**Density of states near the Fermi level and work function of films with (100) faces**

We ran LDA calculations in SIESTA 5.4.2 for 10 films with (100) faces, and the table gives their density of states near the Fermi level and work function. Before these calculations, the structures were relaxed with PBEsol.

```json
[
  {"crystal": "W2Mo5(100)", "crystal structure": "C2/m", "film": "9.4 Å", "DOS within 0.2 eV of the Fermi level (states/eV per atom)": 0.92, "work function (eV)": 3.93},
  {"crystal": "CoPd(100)", "crystal structure": "Pmmn", "film": "5.3 Å", "DOS within 0.2 eV of the Fermi level (states/eV per atom)": 1.06, "work function (eV)": 4.70},
  {"crystal": "Zr4ZnPt(100)", "crystal structure": "C2/m", "film": "5.4 Å", "DOS within 0.2 eV of the Fermi level (states/eV per atom)": 1.39, "work function (eV)": 3.19},
  {"crystal": "Fe3Ni2Pt(100)", "crystal structure": "Cmmm", "film": "3.6 Å", "DOS within 0.2 eV of the Fermi level (states/eV per atom)": 0.96, "work function (eV)": 4.85},
  {"crystal": "NbWSi4(100)", "crystal structure": "C2/m", "film": "8.0 Å", "DOS within 0.2 eV of the Fermi level (states/eV per atom)": 0.58, "work function (eV)": 4.33},
  {"crystal": "W2MoSi6(100)", "crystal structure": "C2/m", "film": "5.9 Å", "DOS within 0.2 eV of the Fermi level (states/eV per atom)": 0.47, "work function (eV)": 4.97},
  {"crystal": "CuAgSn(100)", "crystal structure": "I4/mmm", "film": "4.1 Å", "DOS within 0.2 eV of the Fermi level (states/eV per atom)": 0.51, "work function (eV)": 4.45},
  {"crystal": "BaCuAgGe2(100)", "crystal structure": "–", "film": "9 Å, Cu at the surface", "DOS within 0.2 eV of the Fermi level (states/eV per atom)": 0.44, "work function (eV)": 3.44},
  {"crystal": "TiSi(100)", "crystal structure": "Pnma", "film": "9.7 Å", "DOS within 0.2 eV of the Fermi level (states/eV per atom)": 0.55, "work function (eV)": 2.90},
  {"crystal": "CoNiSi2(100)", "crystal structure": "Pmn2_1", "film": "7.8 Å", "DOS within 0.2 eV of the Fermi level (states/eV per atom)": 0.48, "work function (eV)": 4.69}
]
```

Zr4ZnPt(100) tops the table in density of states near the Fermi level with 1.39 states/eV per atom, while BaCuAgGe2(100) comes last with 0.44 states/eV per atom. We see no clear relation between the density of states near the Fermi level and the work function here. Averaged over the 4 crystals that contain silicon, the density of states near the Fermi level is 0.52 states/eV per atom, against 0.88 states/eV per atom for the rest.